We calculated the distance to the site's neighbours and change in volume per atom of 6 tantalum-doped crystals that contain oxygen with PBE, using GPAW. The results are given in the table.

```
crystal,crystal structure,defect,mean distance to neighbours (Å),change in volume (%)
Zr2SiGeO8,I-4,"Ta-doped, cell of 24 atoms",2.1799,-1.187
Hf2SiGeO8,I-4,"Ta-doped, cell of 24 atoms",2.1865,-0.812
Ba2ZrHfO6,P4/mmm,"Ta-doped, cell of 40 atoms",2.0432,-0.764
Ba2TiSnO6,Fm-3m,"Ta-doped, cell of 40 atoms",2.0312,0.020
WGeO5,Pmma,"Ta-doped, cell of 28 atoms",2.0606,0.871
TiSiO4,Cmmm,"Ta-doped, cell of 24 atoms",1.9891,1.750
```

The distance to the site's neighbours tends to be smaller in crystals whose change in volume per atom is larger. An exception is Ta-doped Hf2SiGeO8. Its change in volume per atom is larger than that of Ta-doped Zr2SiGeO8 (-0.812 % against -1.187 %), but its distance to the site's neighbours is larger: 2.1865 Å against 2.1799 Å. Of all entries, Ta-doped TiSiO4 has the largest change in volume per atom (1.750 %). Ta-doped Zr2SiGeO8 has the smallest (-1.187 %).